Table of density of states near the Fermi level, elastic constant C11, shear modulus and lattice parameter a across crystals of space group Fm-3m

Using PBEsol in CP2K, we computed the density of states near the Fermi level, elastic constant C11, shear modulus and lattice parameter a of 7 crystals of space group Fm-3m. The table summarizes what came out.

| crystal | DOS within 0.2 eV of the Fermi level (states/eV per atom) | C11 (GPa) | shear modulus (GPa) | a (Å) |
|---|---|---|---|---|
| Sr3Ga | 0.73 | 21.37 | 5.94 | 8.414 |
| Ca3Ga | 0.68 | 33.12 | 12.24 | 7.821 |
| Ca6AuSiN2 | 0.62 | 114.05 | 39.31 | 9.561 |
| Ca6SiSnN2 | 0.78 | 103.02 | 39.95 | 9.648 |
| Ca6SiGeN2 | 0.80 | 109.71 | 41.55 | 9.561 |
| Ca6SiBiN2 | 0.50 | 118.13 | 45.76 | 9.652 |
| Ba2ZrNbO6 | 0.21 | 334.95 | 95.38 | 8.310 |

The table shows a positive tendency between shear modulus and elastic constant C11. A higher shear modulus mostly comes with a higher elastic constant C11. A counterexample: Ca6SiSnN2 (shear modulus 39.95 GPa, elastic constant C11 103.02 GPa) and Ca6AuSiN2 (shear modulus 39.31 GPa, elastic constant C11 114.05 GPa). The shear modulus of Ca6SiSnN2 is higher, yet its elastic constant C11 is lower.